### Calculated minimum direct gap and surface energy of films with (010) faces

The table below lists the minimum direct gap and surface energy of 9 films with (010) faces, as calculated with PBE in VASP.

| crystal | crystal structure | film | minimum direct gap (eV) | surface energy (J/m²) |
|---|---|---|---|---|
| TiZnO3(010) | Pna2_1 | 7.6 Å | 2.9 | 0.9 |
| K2TaAgS4(010) | Fddd | 10.1 Å | 1.7 | 0.2 |
| BiSb3Te3Se3(010) | Cm | 4.2 Å | 1.6 | 0.1 |
| ZnCdHgS3(010) | Cm | 6.1 Å | 1.6 | 0.3 |
| Bi3SbTe5Se(010) | Cm | 4.3 Å | 1.5 | 0.2 |
| SrLiSbS3(010) | P2_1/c | 12.4 Å | 1.1 | 0.6 |
| Ge2TeS(010) | Cm | 12.1 Å | 1.0 | 0.2 |
| ZnHg2Se2S(010) | Cm | 8.5 Å | 0.9 | 0.2 |
| Al3Ga2Sb5(010) | Cm | 8.8 Å | 0.9 | 0.5 |

Within this table, the surface energy and the minimum direct gap show no clear relation to each other. With 0.9 J/m², TiZnO3(010) shows the highest surface energy of the set, while BiSb3Te3Se3(010), with 0.1 J/m², shows the lowest. The 3 crystals that contain selenium have a mean surface energy of 0.2 J/m², against 0.5 J/m² for the remaining entries.